The table lists the volume per atom and density of 14 crystals of three elements, calculated with SevenNet-l3i5 in SevenNet 0.13.0. Unlike the other columns, the mean atomic mass follows directly from the formula.

```
crystal  structure  mean atomic mass (u)  volume per atom (Å³)  density (g/cm³)
Si6Ge5C         P1                    45                21.028              3.6
MgRuP2         R3m                    47                20.557              3.8
SrMgF4      P4/mmm                    31                13.547              3.8
TiNb3S8       C2/m                    49                20.455              3.9
GaSnH5        Immm                    28                11.619              4.0
Ti3VSi8       C222                    35                13.809              4.2
AlMo4S8      F-43m                    51                18.195              4.7
MnMoB8        P2/m                    24                 8.096              4.9
MnCoS       P4/nmm                    49                13.607              5.9
ScCoTe       P-43m                    77                19.631              6.5
In2SbAs      P-6m2                   107                26.902              6.6
NiPdSn8       C222                   111                23.967              7.7
Pb2TeSe       Pmmn                   155                32.711              7.9
InCo4Ge      P-6m2                    71                12.656              9.3
```

Pb2TeSe has the largest volume per atom, 32.711 Å³, while MnMoB8 has the smallest, 8.096 Å³. The mean atomic mass and the volume per atom mostly rise together across the table. The tendency fails for InCo4Ge and Si6Ge5C. Although InCo4Ge has the higher mean atomic mass, 71 u against 45 u, its volume per atom of 12.656 Å³ is smaller than the 21.028 Å³ of Si6Ge5C.